Each row is one of 9 crystals that contain palladium, and the columns give its net spin moment per atom, density of states near the Fermi level and Fermi velocity as calculated with PBE using the unnamed plane-wave code.

```
crystal  structure  net moment per atom (μB)  DOS within 0.2 eV of the Fermi level (states/eV per atom)  mean Fermi velocity (×10⁵ m/s)
TiCo2Pd       P4mm                     0.876                                                      1.119                            2.13
NiPd          C2/m                     0.536                                                      1.531                            2.33
Ni3Pd        Fm-3m                     0.542                                                      1.564                            2.42
TiFe2Pd       P4mm                     1.081                                                      0.813                            2.50
Mn2Pd        P-3m1                     2.488                                                      0.961                            2.92
Co2PdPt       Pmmm                     1.141                                                      1.193                            2.94
NiPd     CsCl type                     0.526                                                      1.417                            3.01
MnPd          R-3m                     2.123                                                      0.716                            4.90
MnPd     CsCl type                     2.246                                                      0.541                            6.19
```

Compare the density of states near the Fermi level and net spin moment per atom columns: a higher density of states near the Fermi level tends to go with a smaller net spin moment per atom. One pair that goes against it is Ni3Pd (density of states near the Fermi level 1.564 states/eV per atom, net spin moment per atom 0.542 μB) and NiPd (CsCl type) (density of states near the Fermi level 1.417 states/eV per atom, net spin moment per atom 0.526 μB). Ni3Pd has the higher density of states near the Fermi level, yet its net spin moment per atom is larger. Ni3Pd has the highest density of states near the Fermi level, 1.564 states/eV per atom, and MnPd (CsCl type) the lowest, 0.541 states/eV per atom.